### Calculated surface energy and work function of films that contain magnesium

For 6 films that contain magnesium, the surface energy and work function were calculated with LDA in GPAW 26.7.0 and are given in the table.

| crystal | crystal structure | film | surface energy (J/m²) | work function (eV) |
|---|---|---|---|---|
| Mg2Ni(101) | I4/mcm | 5.9 Å | 1.2 | 3.94 |
| MgZn2O3(100) | C2/m | 4.5 Å | 2.2 | 4.57 |
| Mg2CdO3(10-10) | P-3m1 | 10.6 Å | 2.6 | 4.06 |
| MgZnO2(010) | Cmmm | 11.6 Å | 3.5 | 5.23 |
| MgSn(100) | Pmmn | 5.3 Å | 0.6 | 3.69 |
| MgTiB4(11-20) | P6/mmm | 9.0 Å | 3.7 | 4.69 |

A higher surface energy mostly goes with a larger work function in this table. Compared with MgZn2O3(100), Mg2CdO3(10-10) goes against the tendency. Its surface energy is higher (2.6 J/m² against 2.2 J/m²), but its work function is smaller (4.06 eV against 4.57 eV). The 3 crystals that contain oxygen have a mean work function of 4.62 eV. The others have a mean work function of 4.11 eV. Among these crystals, the work function is largest for MgZnO2(010) (5.23 eV) and smallest for MgSn(100) (3.69 eV).